Results for crystals that contain lead: volume per atom, density of states near the Fermi level and Fermi velocity

We calculated volume per atom, density of states near the Fermi level and Fermi velocity for 9 crystals that contain lead. The method was PBEsol and the program was CP2K. The results are collected in the table below. The mean atomic mass follows from the formula alone. No calculation of the crystal is needed for it.

| crystal | mean atomic mass (u) | volume per atom (Å³) | DOS within 0.2 eV of the Fermi level (states/eV per atom) | mean Fermi velocity (×10⁵ m/s) |
|---|---|---|---|---|
| SiPb3 (P3m1) | 162.4 | 36.82 | 0.4 | 4.950 |
| Ge2SnPb (Pmm2) | 117.8 | 31.48 | 0.2 | 5.585 |
| GePb2C (R3m) | 124.8 | 25.63 | 0.3 | 5.672 |
| HgPbTeSe (P4/mmm) | 153.6 | 29.29 | 0.3 | 6.579 |
| LiPb (Fd-3m) | 107.1 | 25.80 | 0.4 | 6.661 |
| ZrPbSbN (P3m1) | 108.5 | 23.83 | 0.4 | 8.138 |
| GePb (zinc blende) | 139.9 | 32.83 | 0.2 | 8.195 |
| SiGePb2 (C222) | 128.8 | 25.55 | 0.5 | 10.458 |
| SiPb (I-4m2) | 117.6 | 24.30 | 0.5 | 12.132 |

The largest volume per atom in this set belongs to SiPb3, and the smallest volume per atom belongs to ZrPbSbN. Their values are 36.82 Å³ and 23.83 Å³. Sorting the rows by volume per atom reveals a pattern. Crystals whose volume per atom is larger tend to have a mean atomic mass that is higher, though not in every case. Ge2SnPb and SiGePb2 go against this tendency. Ge2SnPb has the larger volume per atom of the two (31.48 Å³ and 25.55 Å³), but its mean atomic mass of 117.8 u is lower than that of SiGePb2, which is 128.8 u.